Below are 11 films that contain phosphorus with their surface energy and mean nearest-neighbour distance. Each value was computed in UPET 0.3.1 at the PET-OMAD-S level.

```
crystal         crystal structure    film  surface energy (J/m²)  mean nearest-neighbour distance (Å)
Li2AgP(0001)             P6_3/mmc  15.3 Å                    0.4                                2.495
TaP(11-20)                WC type   9.9 Å                    2.6                                2.488
NbP(11-20)                WC type   4.9 Å                    2.3                                2.474
AlIn4P5(100)                  I-4   4.6 Å                    1.0                                2.450
Al4SbAsP2(010)                 Cm  10.1 Å                    0.7                                2.395
As3P(10-11)                  R-3m  16.2 Å                    0.3                                2.394
Ga3As2P(010)                 Imm2   6.0 Å                    0.7                                2.387
GaP(0001)                    R-3m  19.3 Å                    1.2                                2.304
MoP2(010)                  Cmc2_1  16.7 Å                    1.4                                2.267
Ga5P4N(100)                  Imm2   3.7 Å                    0.7                                2.117
Ga2PN(11-20)                  R3m   3.5 Å                    0.5                                1.962
```

Of all entries, Li2AgP(0001) shows the largest mean nearest-neighbour distance, 2.495 Å. At the other end is Ga2PN(11-20), with 1.962 Å. The surface energy gives no useful guide to the mean nearest-neighbour distance for these crystals.